Phosphorus-doped crystals: distance to the site's neighbours and change in volume per atom

The table below lists distance to the site's neighbours and change in volume per atom for 15 phosphorus-doped crystals, all calculated at the rVV10 level with the unnamed code.

```
crystal     crystal structure                                                               defect  mean distance to neighbours (Å)  change in volume (%)
InSiTe3                 P-31m                                            P-doped, cell of 30 atoms                             2.24                 -2.10
SnSe2               CdI2 type                                            P-doped, cell of 27 atoms                             2.64                 -1.83
Bi2Te2S                  R-3m                                            P-doped, cell of 35 atoms                             2.75                 -1.65
WMoTe4                  P-6m2                                            P-doped, cell of 24 atoms                             2.42                 -1.53
Sb2Te2Se                 R-3m                                            P-doped, cell of 35 atoms                             2.67                 -1.35
AuSe                     C2/m                                            P-doped, cell of 24 atoms                             2.41                 -1.27
Bi3Te2S                 P-3m1                                            P-doped, cell of 48 atoms                             2.80                 -1.06
SnSb4Se7                P-3m1                                            P-doped, cell of 48 atoms                             2.91                 -1.05
GeSb2Te3Se                R3m  P-doped, −1.5% biaxial strain in the (0001) plane, cell of 28 atoms                             2.71                 -0.84
WMoTe2S2                P-6m2                                            P-doped, cell of 24 atoms                             2.49                 -0.69
Pt5Te2Se8               P-3m1                                            P-doped, cell of 45 atoms                             2.46                 -0.60
W3MoSe8                 P-6m2                                            P-doped, cell of 48 atoms                             2.43                 -0.47
NbSe2                P6_3/mmc                                            P-doped, cell of 54 atoms                             2.47                  0.74
W2N3                 P6_3/mmc                                            P-doped, cell of 40 atoms                             2.49                  2.24
C                    P6_3/mmc                                            P-doped, cell of 48 atoms                             1.69                  3.82
```

Across these crystals, distance to the site's neighbours does not follow change in volume per atom in any obvious way. Among these crystals, P-doped C has the largest change in volume per atom (3.82 %) and P-doped InSiTe3 the smallest (-2.10 %).